### Table of maximum atomic spin moment, substitution energy and gap between filled and empty levels for nitrogen-doped crystals

Here we list 10 nitrogen-doped crystals together with their maximum atomic spin moment, substitution energy and gap between filled and empty levels. The values are results of r2SCAN calculations that we run in the unnamed code.

```
crystal      crystal structure                     defect  max. spin moment of an atom (μB)  substitution energy (eV)  gap between filled and empty levels (eV)
Ba2ZrTiO6                Fm-3m  N-doped, cell of 40 atoms                               0.6                       5.7                                     0.000
AlHO2                     Pa-3  N-doped, cell of 32 atoms                               0.4                       5.3                                     1.999
BaTiO3                     R3m  N-doped, cell of 35 atoms                               0.6                       5.2                                     1.225
Ba3SrMo4O16                 P1  N-doped, cell of 48 atoms                               0.6                       5.2                                     1.186
ZnWO4                     P2/c  N-doped, cell of 24 atoms                               0.6                       4.9                                     0.813
MgCr2O4               I4_1/amd  N-doped, cell of 28 atoms                               2.4                       4.2                                     0.512
Ba2LaRuO6                  R-3  N-doped, cell of 30 atoms                               1.8                       4.2                                     0.379
MnHO2                   P2_1/c  N-doped, cell of 32 atoms                               3.2                       3.3                                     0.633
In5AgSe4S4               P-42m  N-doped, cell of 28 atoms                               0.7                       3.1                                     0.374
CsFeS2                    Immm  N-doped, cell of 32 atoms                               3.3                       2.5                                     0.232
```

Most crystals that have a larger maximum atomic spin moment show a lower substitution energy. Compare N-doped MgCr2O4 with N-doped In5AgSe4S4: N-doped MgCr2O4 has the larger maximum atomic spin moment, 2.4 μB against 0.7 μB, while its substitution energy of 4.2 eV is higher than the 3.1 eV of N-doped In5AgSe4S4. A mean substitution energy of 5.1 eV holds for the 4 crystals that contain barium, against 3.9 eV for the remaining ones.

The defect energies assume neutral defects and atoms exchanged with the pure elements.